For 12 crystals of space group C2/m, the following table gives the minimum direct gaps. These values come from calculations with LDA, carried out in GPAW. The structures used here were not relaxed with the same method but had been relaxed beforehand with r2SCAN. Unlike the other columns, the mean atomic mass is not computed from the calculations. It is fixed by the formula alone.

```
crystal     mean atomic mass (u)  minimum direct gap (eV)
Pb3Te2Se                  159.30                      0.5
KHgSe                     106.22                      0.7
YInN2                      57.94                      1.4
Zn2GePb2O8                 57.37                      0.4
In4GeO8                    50.76                      1.3
YScInN3                    48.45                      1.4
Sn2OF5                     43.55                      2.6
Ga4GeO8                    36.89                      2.3
SiGe2SnO8                  35.00                      1.9
Zr2Al2O7                   31.67                      3.5
Sc2O3                      27.58                      3.9
Al4GeO8                    23.73                      4.0
```

Al4GeO8 stands out with a minimum direct gap of 4.0 eV, the largest in the table, while the minimum direct gap of Zn2GePb2O8, at 0.4 eV, is the smallest. The table suggests that the mean atomic mass runs against the minimum direct gap, so that a larger minimum direct gap generally goes along with a lower mean atomic mass. Compare KHgSe with Zn2GePb2O8: KHgSe has the larger minimum direct gap, 0.7 eV against 0.4 eV, while its mean atomic mass of 106.22 u is higher than the 57.37 u of Zn2GePb2O8. If we separate out the 8 crystals that contain oxygen, their mean minimum direct gap is 2.5 eV, while the others average 1.0 eV.